Calculated bulk modulus, maximum zone-centre phonon frequency without LO shift, density and mean nearest-neighbour distance for crystals of space group Pmma

None of the values in this table are measured. The bulk modulus, maximum zone-centre phonon frequency without LO shift, density and mean nearest-neighbour distance of these 10 crystals of space group Pmma come from PBE calculations carried out in the unnamed code.

```
crystal,bulk modulus (GPa),"max. phonon at Γ, no LO shift (cm⁻¹)",density (g/cm³),mean nearest-neighbour distance (Å)
NbVO4,115.0,756.47,3.21,1.886
MgZn,49.4,261.08,4.14,2.851
SiSn,54.2,385.34,4.40,2.542
InCu3O2,62.4,582.12,5.77,1.955
ZnCdGeO4,140.9,727.36,6.13,1.975
ZnCdSnO4,129.7,647.06,6.41,2.057
InAg3O2,45.8,506.89,6.51,2.131
ZnCdPbO4,115.3,556.65,7.54,2.091
InAu3O2,51.4,519.70,10.14,2.115
Pt2SiGe,159.7,322.81,13.03,2.501
```

The maximum zone-centre phonon frequency without LO shift runs from 261.08 cm⁻¹ for MgZn up to 756.47 cm⁻¹ for NbVO4. Here maximum zone-centre phonon frequency without LO shift and mean nearest-neighbour distance tend to go in opposite directions: where the maximum zone-centre phonon frequency without LO shift is higher, the mean nearest-neighbour distance is mostly smaller. A counterexample is SiSn, which has a higher maximum zone-centre phonon frequency without LO shift than Pt2SiGe (385.34 cm⁻¹ against 322.81 cm⁻¹) and still a mean nearest-neighbour distance that is larger (2.542 Å against 2.501 Å). The series InCu3O2 582.12 cm⁻¹, InAg3O2 506.89 cm⁻¹, InAu3O2 519.70 cm⁻¹ changes one element within its group, and the maximum zone-centre phonon frequency without LO shift goes up at some steps and down at others. As a rule, volumes from PBE are slightly larger than measured, so the densities are slightly underestimated.